For 9 crystals that contain lithium, the volume per atom and band gap on the k-point mesh were calculated with PBE+U, using VASP, and the results are collected in the following table. Zero stands for any gap under 0.1 eV. Unlike the other columns, the mean atomic mass is obtained from the formula alone and was not calculated.

```json
[
  {"crystal": "LiFeSiO4", "structure": "Pnma", "volume per atom (Å³)": 10.2, "gap on the k-point mesh (eV)": 2.78, "mean atomic mass (u)": 22.1},
  {"crystal": "Li14Mn2O9", "structure": "P-3", "volume per atom (Å³)": 9.7, "gap on the k-point mesh (eV)": 2.68, "mean atomic mass (u)": 14.0},
  {"crystal": "LiVSnF6", "structure": "P312", "volume per atom (Å³)": 14.2, "gap on the k-point mesh (eV)": 2.16, "mean atomic mass (u)": 32.3},
  {"crystal": "RbLiFeO2", "structure": "C2/m", "volume per atom (Å³)": 15.7, "gap on the k-point mesh (eV)": 2.14, "mean atomic mass (u)": 36.1},
  {"crystal": "LiNiAgF4", "structure": "P4_122", "volume per atom (Å³)": 13.2, "gap on the k-point mesh (eV)": 2.11, "mean atomic mass (u)": 35.6},
  {"crystal": "Rb2Li3VO4", "structure": "Ibam", "volume per atom (Å³)": 14.6, "gap on the k-point mesh (eV)": 1.66, "mean atomic mass (u)": 30.7},
  {"crystal": "Li8Nd5Eu2Ge10", "structure": "Cmmm", "volume per atom (Å³)": 21.1, "gap on the k-point mesh (eV)": 0.00, "mean atomic mass (u)": 72.3},
  {"crystal": "Li11Gd2Pb5", "structure": "P-3m1", "volume per atom (Å³)": 22.1, "gap on the k-point mesh (eV)": 0.00, "mean atomic mass (u)": 79.3},
  {"crystal": "Li3GdHo2Pb3", "structure": "Imm2", "volume per atom (Å³)": 24.2, "gap on the k-point mesh (eV)": 0.00, "mean atomic mass (u)": 125.5}
]
```

If the crystals are compared pairwise, the one with the larger volume per atom mostly has the smaller band gap on the k-point mesh. An exception to this is found in LiFeSiO4 and Li14Mn2O9. The volume per atom of LiFeSiO4 is larger (10.2 Å³ against 9.7 Å³), yet its band gap on the k-point mesh is larger, at 2.78 eV compared with 2.68 eV. Averaged over the 4 crystals that contain oxygen, the band gap on the k-point mesh comes to 2.31 eV, against 0.85 eV for the crystals that do not.